This table collects 13 point defects in crystals that contain silicon together with their change in volume per atom and distance to the site's neighbours. The values come from calculations with SCAN, run in GPAW.

| crystal | crystal structure | defect | change in volume (%) | mean distance to neighbours (Å) |
|---|---|---|---|---|
| SiGe | zinc blende | B-doped, cell of 32 atoms | -2.57 | 2.1315 |
| Li2Si | R-3m | Zn-doped, cell of 24 atoms | -2.34 | 2.8334 |
| BaSi2 | CdI2 type | 16.7% Na | -1.59 | 3.2580 |
| SiGe5 | P3m1 | 10% Ga | 0.11 | 2.4695 |
| WMoSi3Ge | Cm | 25% As | 0.20 | 2.6588 |
| NbSi2 | P6_422 | 16.7% As | 1.54 | 2.8764 |
| Si4GeC3 | P-43m | 25% Al | 1.80 | 2.1279 |
| Ta2NbSi6 | C222 | 16.7% Al | 2.00 | 2.8645 |
| ZrHf2TiSi4 | Pm | 25% Y, +4.5% biaxial strain in the (001) plane | 2.25 | 2.8246 |
| Si11Ge | P-4m2 | 9.09% Al | 2.29 | 2.4795 |
| Co4Si3Ge | R3 | 25% Pt | 7.84 | 2.6205 |
| MoSi | P2_13 | 25% Bi | 11.12 | 2.9546 |
| SiC | P6_3mc | 25% As | 17.87 | 2.3297 |

If you compare the change in volume per atom with the distance to the site's neighbours, no clear pattern shows up in this table. The largest change in volume per atom belongs to SiC with 25% As (17.87 %), and the smallest to B-doped SiGe (-2.57 %).